**Computed formation energy and lattice parameter c of selected crystals of space group P4/n that contain antimony**

Table contents: formation energy and lattice parameter c of 14 crystals of space group P4/n that contain antimony, from PBE calculations performed with VASP 6.6.1.

| crystal | formation energy (eV/atom) | c (Å) |
|---|---|---|
| Tb5NiSb9 | −0.66 | 9.57 |
| Sc5NiSb9 | −0.56 | 8.97 |
| Sc5FeSb9 | −0.49 | 8.93 |
| Zr5NiSb9 | −0.57 | 8.79 |
| Zr5CoSb9 | −0.53 | 8.78 |
| Zr5MnSb9 | −0.50 | 8.71 |
| Zr5CrSb9 | −0.47 | 8.70 |
| Tb5FeSb9 | −0.60 | 8.66 |
| Hf5CrSb9 | −0.33 | 8.60 |
| Ta5NiSb9 | −0.01 | 8.40 |
| Ti5CoSb9 | −0.31 | 8.38 |
| V5Bi4Sb5 | 0.15 | 8.27 |
| Mn5CoSb9 | 0.15 | 7.99 |
| Mn5NiSb5As4 | 0.00 | 7.68 |

Among the listed crystals, lattice parameter c is largest for Tb5NiSb9 (9.57 Å) and smallest for Mn5NiSb5As4 (7.68 Å). A larger lattice parameter c is mostly accompanied by a lower formation energy.

Compared with Tb5FeSb9, Sc5FeSb9 has a larger lattice parameter c (8.93 Å against 8.66 Å), while its formation energy is higher (−0.49 eV/atom against −0.60 eV/atom). Mean lattice parameter c: 8.13 Å for the 3 crystals that contain manganese, 8.73 Å for the rest.